## Calculated effective electron mass, density and minimum direct gap: crystals that contain lead

Calculations with PBE in VASP 6.6.1 gave effective electron mass, density and minimum direct gap for 6 crystals that contain lead. The table collects the results.

| crystal | electron mass (mₑ) | density (g/cm³) | minimum direct gap (eV) |
|---|---|---|---|
| HfCd2PbO6 (I4/m) | 0.17 | 8.57 | 0.820 |
| CdPb4Te4Se (R3m) | 0.15 | 7.72 | 0.849 |
| Sr2ZrPbO6 (Amm2) | 0.26 | 6.20 | 1.105 |
| Sr2HfPbO6 (Amm2) | 0.24 | 7.27 | 1.109 |
| MgPbC2N4 (C2/m) | 0.43 | 4.55 | 1.594 |
| CsPbI2Cl (P4/mmm) | 0.19 | 4.42 | 1.551 |

The density ranges from 4.42 g/cm³ for CsPbI2Cl to 8.57 g/cm³ for HfCd2PbO6. Crystals with a higher density mostly have a smaller minimum direct gap. The rule has exceptions. The tendency fails for Sr2HfPbO6 and Sr2ZrPbO6. The density is 7.27 g/cm³ for Sr2HfPbO6 and 6.20 g/cm³ for Sr2ZrPbO6. The minimum direct gap is 1.109 eV for Sr2HfPbO6 and 1.105 eV for Sr2ZrPbO6, so that of Sr2HfPbO6 is larger. Calculations of this kind do not show whether all of these crystals can be made. Some of them exist only on paper.